**Crystals with the fcc structure: volume per atom and density**

This table gives calculated volume per atom and density for 8 crystals with the fcc structure. The calculations used r2SCAN and were run in the unnamed plane-wave code.

```
crystal  volume per atom (Å³)  density (g/cm³)
Re                      14.76             21.0
Y                       33.16              4.5
Cs                     124.65              1.8
Zn                      14.29              7.6
Rh                      13.72             12.5
Cd                      21.76              8.6
In                      26.32              7.2
La                      37.18              6.2
```

By density, Re comes out on top with 21.0 g/cm³ and Cs at the bottom with 1.8 g/cm³. Ordering the crystals by rising density puts them roughly in order of falling volume per atom. The tendency does not hold for Re and Zn. With 21.0 g/cm³, Re has a higher density than Zn (7.6 g/cm³), while its volume per atom, 14.76 Å³, is larger than that of Zn (14.29 Å³). The mean atomic mass explains it. For Re it is 186.2 u, for Zn only 65.4 u, so Re ends up denser despite its larger volume per atom.